Computed volume per atom and density of crystals that contain silicon

This data set lists the volume per atom and density of 14 crystals that contain silicon, all calculated with SevenNet-l3i5 in SevenNet 0.13.0.

| crystal | structure | volume per atom (Å³) | density (g/cm³) |
|---|---|---|---|
| CaSi2 | fluorite | 24.7 | 2.15 |
| Si5Ge6Pb | C2 | 23.3 | 4.64 |
| CuAuHg2Si2 | F222 | 18.4 | 10.82 |
| ScHfSiGe | Pmn2_1 | 18.3 | 7.34 |
| SiGe | NiAs type | 18.2 | 4.59 |
| SiGeO4 | P321 | 17.2 | 2.65 |
| SiGeO4 | P2 | 13.8 | 3.30 |
| WMoSi4 | P4/nmm | 13.6 | 7.96 |
| Sr2Si2GeO8 | P4bm | 13.6 | 4.05 |
| Ni4Pt2Si3 | Amm2 | 12.9 | 10.15 |
| NiSi | NiAs type | 12.6 | 5.71 |
| Ni2SiGe | P2_1 | 12.3 | 7.37 |
| CrFeSi2 | P2_1 | 11.6 | 5.87 |
| SiC | Pnnm | 11.0 | 3.03 |

Comparing the volume per atom with the density across the table, no clear pattern appears. To obtain the density, divide the mean atomic mass, in u, by the volume per atom, in Å³. The factor 1.6605 then turns the result into g/cm³. If the table is split into the 3 crystals that contain nickel and the rest, the mean volume per atom is 12.6 Å³ for the first group and 16.7 Å³ for the second.